# Data set: band gap and effective electron mass of crystals that contain oxygen

The table below covers 7 crystals that contain oxygen and gives the band gap and effective electron mass of each. LDA calculations in CP2K supply every value. The crystal structures come from an earlier relaxation with r2SCAN+rVV10. LDA usually gives band gaps smaller than measured values.

\begin{tabular}{lrrr}
\hline
crystal & structure & band gap (eV) & electron mass (mₑ) \\
\hline
PbO & P4/nmm & 1.493 & 0.2 \\
Sc2Ge2O5 & P-3m1 & 0.940 & 0.6 \\
Mg3GeO4 & Cm & 2.023 & 0.4 \\
MgCdGe2O4 & P4mm & 1.019 & 0.5 \\
NiH2O2 & P-3m1 & 0.876 & 1.5 \\
ZnSn3O4 & P4mm & 1.053 & 0.5 \\
MgCdPb2O4 & P4mm & 0.999 & 0.3 \\
\hline
\end{tabular}

As a rule, though not without exceptions, the band gap is smaller where the effective electron mass is larger. ZnSn3O4 breaks the pattern relative to MgCdPb2O4. Its effective electron mass is larger (0.5 mₑ against 0.3 mₑ), while its band gap is larger (1.053 eV against 0.999 eV). The effective electron mass ranges from 0.2 mₑ for PbO to 1.5 mₑ for NiH2O2.